Crystals that contain hafnium: longitudinal speed of sound and bulk modulus

Calculations with PET-MAD-S 1.6 in UPET 0.3.1 gave the longitudinal speed of sound and bulk modulus of 13 crystals that contain hafnium. The table shows the results.

```
crystal	structure	longitudinal speed of sound (km/s)	bulk modulus (GPa)
Cs2HfI6	Fm-3m	1.894	10.54
HfTiMo2S8	C2/m	4.569	51.68
HfTiSe4	Pc	4.410	86.41
HfPdGe2	P4/mmm	3.854	111.70
Hf3Al2WC2	P3m1	5.321	148.63
ZrHf3Re8	P3m1	3.724	169.54
ZrHf3Si4C8	Cm	6.091	174.86
Zr3Hf2SiCN3	Imm2	6.439	192.14
Zr2HfTiN4	C2/m	6.831	216.17
Hf2MoCN2	P3m1	5.669	227.70
HfTi2CN2	Imm2	7.451	244.36
HfMo2N3	P-6m2	6.910	289.26
HfNb2Mo3N6	P3m1	7.510	295.26
```

Of all crystals here, HfNb2Mo3N6 has the highest bulk modulus, with 295.26 GPa. At the other end is Cs2HfI6, with 10.54 GPa. In most cases, a higher bulk modulus comes with a higher longitudinal speed of sound.

An exception is ZrHf3Re8. Its bulk modulus of 169.54 GPa is higher than the 51.68 GPa of HfTiMo2S8. Its longitudinal speed of sound of 3.724 km/s is lower than the 4.569 km/s of HfTiMo2S8. Crystals that contain nitrogen number 6. On average their bulk modulus is 244.15 GPa, against 107.62 GPa for the others.